The table lists the effective electron mass and effective hole mass of 7 sheets that contain selenium, calculated with PBE in CP2K 2026.2. A prior relaxation with r2SCAN+D3(BJ) provided the crystal structures for these calculations.

```
crystal,form,electron mass (mₑ),hole mass (mₑ)
Zr2HfSe6,3 layers,0.377,0.2
W2TeSe3,2 layers,0.644,0.4
WSeS,single layer,0.322,0.4
WMoSe2S2,single layer,0.400,0.5
W3SeS5,2 layers,0.309,1.0
WMoSeS3,2 layers,0.406,1.2
WMo2Se3S3,2 layers,0.466,1.2
```

The largest effective electron mass in the table belongs to W2TeSe3 (0.644 mₑ), the smallest to W3SeS5 (0.309 mₑ). Sorting by effective electron mass gives no clear order in effective hole mass.